The following values of surface energy, mean nearest-neighbour distance and work function were obtained from PBEsol calculations in VASP for 9 films with (10-10) faces.

| crystal | crystal structure | film | surface energy (J/m²) | mean nearest-neighbour distance (Å) | work function (eV) |
|---|---|---|---|---|---|
| NiBi(10-10) | NiAs type | 3.6 Å | 0.79 | 2.6111 | 4.56 |
| RhTe2(10-10) | CdI2 type | 10.2 Å | 0.83 | 2.5724 | 4.75 |
| NiPdSi(10-10) | P-62m | 21.1 Å | 2.05 | 2.3409 | 4.82 |
| Zr2HfN3(10-10) | P-3m1 | 11.1 Å | 2.78 | 2.1639 | 3.83 |
| TaN(10-10) | NiAs type | 5.0 Å | 2.38 | 2.1234 | 4.55 |
| TiMoN2(10-10) | P-3m1 | 4.9 Å | 2.12 | 2.0316 | 4.40 |
| ZrVN2(10-10) | R-3m | 3.6 Å | 2.18 | 1.9824 | 3.78 |
| ZrTi2N3(10-10) | P-3m1 | 5.3 Å | 2.98 | 1.9450 | 4.11 |
| CsC8(10-10) | P6/mmm | 12.9 Å | 2.59 | 1.6277 | 2.87 |

The table shows a tendency for the mean nearest-neighbour distance to be larger in crystals whose work function is larger. The tendency does not hold for every pair. For NiPdSi(10-10), the work function is larger than for NiBi(10-10) (4.82 eV and 4.56 eV), but the mean nearest-neighbour distance is smaller (2.3409 Å and 2.6111 Å). The work function ranges from 2.87 eV for CsC8(10-10) to 4.82 eV for NiPdSi(10-10).